# Calculated density and mean nearest-neighbour distance of crystals that contain arsenic

In SevenNet, with SevenNet-l3i5+D3(BJ), the density and mean nearest-neighbour distance were calculated for 13 crystals that contain arsenic, and the table reports the results.

| crystal | structure | density (g/cm³) | mean nearest-neighbour distance (Å) |
|---|---|---|---|
| Al3AsP2 | P3m1 | 2.88 | 2.3677 |
| Al2Ga2AsP3 | Amm2 | 3.61 | 2.3655 |
| AlAs | wurtzite | 3.72 | 2.4498 |
| AlB5As6 | P-6m2 | 3.92 | 2.0669 |
| GaAlAs2 | Pmn2_1 | 4.46 | 2.4562 |
| Al3In5As4P4 | Cm | 4.52 | 2.4749 |
| AlGa6InAs6P2 | Cm | 4.89 | 2.4185 |
| AlGa3In2As6 | P31m | 5.12 | 2.4855 |
| In2AsP | R3m | 5.15 | 2.5758 |
| Ga3InAs4 | Cm | 5.33 | 2.4813 |
| As2Se3 | P2_1/c | 5.37 | 2.4573 |
| In3SbAs2 | P3m1 | 5.55 | 2.6777 |
| As2Te3 | C2/m | 6.44 | 2.7531 |

At 6.44 g/cm³, the density of As2Te3 is the highest in the set. That of Al3AsP2, 2.88 g/cm³, is the lowest. In general, a larger mean nearest-neighbour distance goes with a higher density in this table. Compare AlGa3In2As6 and As2Se3. Although the mean nearest-neighbour distance of AlGa3In2As6 is larger (2.4855 Å against 2.4573 Å), its density (5.12 g/cm³) is lower than the 5.37 g/cm³ of As2Se3. AlAs and As2Se3 have nearly the same mean nearest-neighbour distance (2.4498 Å and 2.4573 Å) but clearly different densities: 3.72 g/cm³ and 5.37 g/cm³.